We calculated the minimum direct gaps of 8 crystals that contain silicon. The method was LDA (VWN), and the program was FLEUR. The results are in the table. We did not relax the structures here. That had been done earlier with r2SCAN+D3(BJ). We did not calculate the mean atomic mass. We read it off the chemical formula.

| crystal | mean atomic mass (u) | minimum direct gap (eV) |
|---|---|---|
| SiO2 (CdI2 type) | 20 | 6.644 |
| SiH (P-3m1) | 15 | 2.072 |
| SiS2 (CdI2 type) | 31 | 1.831 |
| SiSe2 (Ibam) | 62 | 1.791 |
| SiS2 (P4_2/nmc) | 31 | 1.788 |
| GeSiC2 (P-6m2) | 31 | 1.644 |
| SiSe2 (CdI2 type) | 62 | 1.052 |
| SiSeS (P2/m) | 46 | 0.718 |

Minimum direct gap and mean atomic mass tended to move in opposite directions. A larger minimum direct gap usually came with a lower mean atomic mass. SiSe2 (Ibam) went against this. Its minimum direct gap was larger than that of GeSiC2 (1.791 eV against 1.644 eV). Yet its mean atomic mass was higher: 62 u against 31 u. Down one group of the periodic table, the minimum direct gap went down step by step: SiO2 6.644 eV, SiS2 (CdI2 type) 1.831 eV, SiSe2 (CdI2 type) 1.052 eV.